**Crystals of two elements and their formation energy, volume per atom and density**

Using VASP 6.6.1 at the PBEsol level, we obtain the formation energy, volume per atom and density for 17 crystals of two elements. The table below summarizes them.

| crystal | structure | formation energy (eV/atom) | volume per atom (Å³) | density (g/cm³) |
|---|---|---|---|---|
| Co4Ni3 | I4/mmm | 0.0009 | 10.367 | 9.423 |
| Cu6Au | R-3m | 0.0601 | 12.460 | 11.009 |
| PdF2 | rutile | -1.0404 | 13.354 | 5.986 |
| LuCl3 | P6_3/m | -2.2308 | 23.705 | 4.926 |
| LiHf5 | P-62m | 0.1748 | 20.678 | 12.038 |
| Si11Sn | Cm | 0.0581 | 21.047 | 2.812 |
| LaGe2 | CdI2 type | -0.7049 | 23.163 | 6.790 |
| NiGe2 | CdI2 type | -0.0792 | 14.752 | 7.653 |
| NbMo | Imm2 | -0.1043 | 16.291 | 9.625 |
| Zr3N2 | R-3c | -1.6146 | 14.122 | 7.095 |
| Rh2P | Pnma | -0.6851 | 12.974 | 10.102 |
| Fe3O4 | I4_1md | -1.2391 | 10.295 | 5.335 |
| MnBe2 | P6_3/mmc | -0.2636 | 8.165 | 4.946 |
| SbO2 | rutile | -1.3001 | 13.542 | 6.285 |
| Fe2S3 | R-3c | -0.5785 | 13.146 | 5.252 |
| Ti3Al5 | Pmmm | -0.4205 | 15.645 | 3.695 |
| Re3P | I-42m | -0.0790 | 13.830 | 17.698 |

Across the table, the volume per atom and the density vary without a recognizable pattern. To obtain the density, one divides the mean atomic mass by the volume per atom. If the mass is in u and the volume in Å³, the factor 1.6605 turns the result into g/cm³. For the volume per atom, LuCl3 marks the upper end of the table at 23.705 Å³, and MnBe2 marks the lower end at 8.165 Å³. A near match in volume per atom between LiHf5 (20.678 Å³) and Si11Sn (21.047 Å³) does not carry over to the density, which is 12.038 g/cm³ for the one and 2.812 g/cm³ for the other.